Summary of computed ionisation energy, minimum direct gap and electron affinity for films that contain silicon

We calculated the ionisation energy, minimum direct gap and electron affinity of 11 films that contain silicon with MS2 as implemented in VASP, and the values are collected in the table. Prior to these calculations, the structures were relaxed with PBEsol.

| crystal | crystal structure | film | ionisation energy (eV) | minimum direct gap (eV) | electron affinity (eV) |
|---|---|---|---|---|---|
| SiC(10-10) | P6_3mc | 5.3 Å, H-capped | 5.395 | 3.6 | 1.8 |
| TiSiC2(11-20) | P3m1 | 9.7 Å | 4.308 | 1.2 | 3.2 |
| SiGe(11-20) | P3m1 | 7.9 Å, H-capped | 4.882 | 1.6 | 3.3 |
| Si3Ge2Sn(010) | Imm2 | 8.1 Å, H-capped | 4.694 | 1.2 | 3.5 |
| Si2Ge(100) | C2/m | 17.5 Å, H-capped | 4.870 | 1.3 | 3.7 |
| Si5Se2O8(001) | – | 9 Å, Se at the surface | 6.717 | 2.9 | 3.9 |
| Si5S2O8(001) | – | 9 Å, S at the surface | 7.314 | 3.4 | 4.0 |
| SiS2(110) | I-42d | 7.6 Å | 6.944 | 2.7 | 4.3 |
| SiO2(0001) | P3_221 | 9.1 Å | 8.549 | 4.1 | 4.5 |
| HfSiO4(010) | Cmmm | 16.3 Å | 7.223 | 1.6 | 5.6 |
| SnSiO4(010) | Cmmm | 12.9 Å | 7.442 | 1.9 | 5.7 |

A mean minimum direct gap of 1.4 eV was found for the 3 crystals that contain germanium, against 2.7 eV for the others. A tendency was seen for the ionisation energy to be higher in crystals with a larger minimum direct gap. An exception was SiC(10-10), whose minimum direct gap of 3.6 eV exceeded the 1.9 eV of SnSiO4(010), while its ionisation energy of 5.395 eV was lower than the 7.442 eV of SnSiO4(010).